Sheets that contain cadmium: calculated energy above the bulk and minimum direct gap

Here we compare 10 sheets that contain cadmium in terms of their energy above the bulk and minimum direct gap. The values were computed with rev-vdW-DF2, using VASP.

<table>
<tr><th>crystal</th><th>form</th><th>energy above the bulk (J/m²)</th><th>minimum direct gap (eV)</th></tr>
<tr><td>CdCl2</td><td>single layer</td><td>0.2</td><td>3.837</td></tr>
<tr><td>CdSiCl6</td><td>2 layers</td><td>0.2</td><td>3.655</td></tr>
<tr><td>CdPbBr4</td><td>single layer</td><td>0.2</td><td>3.274</td></tr>
<tr><td>CdBr2</td><td>5 layers</td><td>0.2</td><td>2.712</td></tr>
<tr><td>CdI2</td><td>4 layers</td><td>0.2</td><td>2.362</td></tr>
<tr><td>CdH2O2</td><td>single layer</td><td>0.5</td><td>2.125</td></tr>
<tr><td>CdSnSeS</td><td>2 layers</td><td>0.3</td><td>0.740</td></tr>
<tr><td>CdSn5O6</td><td>2 layers</td><td>0.5</td><td>0.730</td></tr>
<tr><td>CdSnS2</td><td>3 layers</td><td>0.3</td><td>0.410</td></tr>
<tr><td>CdSnTeSe</td><td>single layer</td><td>0.3</td><td>0.284</td></tr>
</table>

On the whole, the minimum direct gap is smaller in crystals whose energy above the bulk is higher, although not in every case. A counterexample is provided by CdH2O2 and CdSnS2. With an energy above the bulk of 0.5 J/m², CdH2O2 lies above CdSnS2 at 0.3 J/m², but its minimum direct gap, at 2.125 eV, is larger than the 0.410 eV found for CdSnS2. If we separate out the 4 crystals that contain tin, their mean minimum direct gap comes to 0.541 eV, while the rest average 2.994 eV.